Calculations with RPBE in VASP 6.6.1 gave the volume per atom and density shown here. The set covers 12 crystals of three elements. The mean atomic mass was not computed in these runs. It is set by the composition.

```
crystal           volume per atom (Å³)  mean atomic mass (u)  density (g/cm³)
Cu6PdPt (Fm-3m)                 13.327                    85            10.63
Si6SnC (P-42m)                  19.331                    37             3.21
Al2BSb3 (I-4m2)                 26.706                    72             4.46
HfTa3C4 (Pm-3m)                 11.659                    96            13.70
CuAuSn2 (Pnnm)                  22.279                   124             9.28
NiAg2Pd (Pmmm)                  15.991                    95             9.89
AlCu2Ru (F-43m)                 13.288                    64             7.97
RbYS2 (R-3m)                    28.867                    60             3.43
Si6GeC (R3)                     16.412                    32             3.20
TiWSi4 (F222)                   14.044                    57             6.78
Ir2SiGe (Pmn2_1)                15.467                   121            13.02
GaBO3 (R-3c)                     9.196                    26             4.64
```

A higher density usually goes with a higher mean atomic mass in this table. The trend fails for Cu6PdPt against CuAuSn2. Density: 10.63 g/cm³ and 9.28 g/cm³. Mean atomic mass: 85 u and 124 u. The mean atomic mass of Cu6PdPt is lower despite the higher density. Density equals mean atomic mass divided by volume per atom. CuAuSn2 has heavier atoms than Cu6PdPt. But they take more room, 22.279 Å³ per atom against 13.327 Å³. So CuAuSn2 is less dense. The density spans from 3.20 g/cm³ for Si6GeC to 13.70 g/cm³ for HfTa3C4.